Here we look at 19 crystals of three elements. Their density and minimum direct gap were calculated with PBE, using the unnamed code, and are given in the table.

| crystal | density (g/cm³) | minimum direct gap (eV) |
|---|---|---|
| CaIF (P6_3/mmc) | 2.7 | 3.803 |
| Mg4V2O9 (P-3c1) | 3.7 | 1.990 |
| Li7BiO6 (R3) | 4.1 | 2.074 |
| FeHO2 (C2/c) | 4.1 | 0.547 |
| Zr2Si3C5 (P3m1) | 4.2 | 0.898 |
| YHO2 (Pmn2_1) | 4.3 | 4.977 |
| BaSnS3 (P6_3/mmc) | 4.4 | 0.565 |
| Sc7GaN8 (C2/m) | 4.6 | 1.061 |
| Cd4SeS3 (Pmm2) | 4.8 | 0.816 |
| Ga4As3P (R3m) | 4.8 | 0.424 |
| Sc3InN4 (Cmmm) | 5.3 | 0.800 |
| HfSi3C4 (P3m1) | 5.5 | 1.185 |
| SbAsO4 (Pnna) | 5.5 | 1.923 |
| Zr3HfSe8 (Pmm2) | 6.2 | 0.468 |
| Hg3S2Cl2 (I2_13) | 6.3 | 1.946 |
| TaAgO3 (C2/c) | 6.5 | 2.185 |
| PbSeO3 (P2_1/m) | 6.6 | 2.820 |
| HfSn3O8 (C2/m) | 7.2 | 1.698 |
| ZrHfO4 (R-3m) | 8.3 | 3.615 |

The minimum direct gap ranges from 0.424 eV for Ga4As3P up to 4.977 eV for YHO2. We looked for a link between the density and the minimum direct gap, but in this table there is no clear one. On average, the minimum direct gap is 2.425 eV for the 9 crystals that contain oxygen and 1.197 eV for the rest.